**Volume per atom, formation energy and density for a set of crystals of space group I4/mmm**

PBEsol calculations performed in CP2K 2026.2 provide the volume per atom, formation energy and density of the 10 crystals of space group I4/mmm collected here. Of the quantities in the table, the mean atomic mass alone is fixed by the formula and is not a calculated result.

\begin{tabular}{lrrrr}
\hline
crystal & volume per atom (Å³) & formation energy (eV/atom) & density (g/cm³) & mean atomic mass (u) \\
\hline
ZrPt2Si2 & 15.873 & -0.89 & 11.2 & 107.5 \\
Hg2Sn2PbS5 & 23.584 & -0.35 & 7.1 & 100.6 \\
Cd3PbSe2S2 & 22.991 & -0.50 & 6.9 & 95.8 \\
Cs2Cd2Br5Cl & 32.959 & -1.46 & 4.7 & 92.6 \\
BaFe2As2 & 19.410 & -0.47 & 6.8 & 79.8 \\
Hf3Nb2S10 & 18.747 & -1.09 & 6.2 & 69.5 \\
Sr2SnO4 & 15.121 & -2.38 & 5.6 & 51.1 \\
Co2Pd3Si10 & 14.430 & -0.38 & 5.5 & 47.9 \\
Al4Cu & 15.148 & -0.08 & 3.8 & 34.3 \\
Na2PdH4 & 12.900 & -0.26 & 2.9 & 22.3 \\
\hline
\end{tabular}

Volume per atom and mean atomic mass are positively correlated in this set: crystals whose volume per atom is larger mostly have a higher mean atomic mass. The trend does not hold for Cs2Cd2Br5Cl and ZrPt2Si2. Although the volume per atom of Cs2Cd2Br5Cl, 32.959 Å³, is larger than that of ZrPt2Si2, 15.873 Å³, the mean atomic mass of Cs2Cd2Br5Cl (92.6 u) is lower than that of ZrPt2Si2 (107.5 u). With 32.959 Å³, Cs2Cd2Br5Cl has the largest volume per atom of all entries, whereas the volume per atom of Na2PdH4, 12.900 Å³, is the smallest.